## Density, mean nearest-neighbour distance and formation energy of crystals that contain oxygen

The density, mean nearest-neighbour distance and formation energy of 15 crystals that contain oxygen, calculated at the SevenNet-l3i5 level with SevenNet, are listed in the table. The mean atomic mass is not a calculated result but follows directly from the chemical formula.

```
crystal             density (g/cm³)  mean atomic mass (u)  mean nearest-neighbour distance (Å)  formation energy (eV/atom)
Ba2ZrHfO6 (P4/mmm)             7.03                 64.04                               2.2807                       -3.31
La2YAl3O9 (P-3m1)              6.05                 39.44                               2.0411                       -3.27
ScTaO4 (I-4m2)                 5.93                 48.32                               2.0081                       -3.18
Ti3SiO8 (P2/m)                 4.13                 24.97                               1.8811                       -2.89
SrTi2PbO6 (P4/mmm)             6.52                 48.65                               2.1357                       -2.72
CaSO4 (Cmcm)                   2.85                 22.69                               1.6378                       -2.20
Ba3In2O6 (I4/mmm)              6.14                 67.06                               2.2835                       -2.14
Sr2CuO3 (Immm)                 5.33                 47.80                               2.1515                       -2.09
Mg3Cd2O5 (I4/mmm)              5.43                 37.77                               2.1815                       -1.91
TiPbSO2 (P4mm)                 6.17                 63.83                               2.1496                       -1.85
LiAsO3 (R-3)                   4.31                 25.97                               1.8895                       -1.57
GeO2 (Pbcn)                    6.09                 34.88                               1.8925                       -1.57
BaRu2PbO6 (I-42m)              8.15                 64.27                               2.1549                       -1.31
SiGePb2O8 (Pmmm)               7.65                 53.59                               1.9105                       -1.31
Na2Ta2S5O (I4/mmm)             4.72                 58.42                               2.4509                       -1.13
```

The largest mean nearest-neighbour distance is found for Na2Ta2S5O (2.4509 Å), the smallest for CaSO4 (1.6378 Å). A larger mean nearest-neighbour distance is generally accompanied by a higher mean atomic mass, although the trend is not strict. An exception is provided by Mg3Cd2O5 and SiGePb2O8: Mg3Cd2O5 has the larger mean nearest-neighbour distance (2.1815 Å against 1.9105 Å), yet its mean atomic mass is lower (37.77 u against 53.59 u). A similar exception is presented by Na2Ta2S5O and BaRu2PbO6. For Na2Ta2S5O, a larger mean nearest-neighbour distance was calculated (2.4509 Å, compared with 2.1549 Å for BaRu2PbO6), but the mean atomic mass obtained for Na2Ta2S5O (58.42 u) is lower than that of BaRu2PbO6, which amounts to 64.27 u. A close match in mean nearest-neighbour distance between Mg3Cd2O5 (2.1815 Å) and BaRu2PbO6 (2.1549 Å) is not reflected in the mean atomic mass, which amounts to 37.77 u and 64.27 u, respectively.

It should be kept in mind that such calculations do not show whether every one of these crystals can be made. Some of them exist only on paper.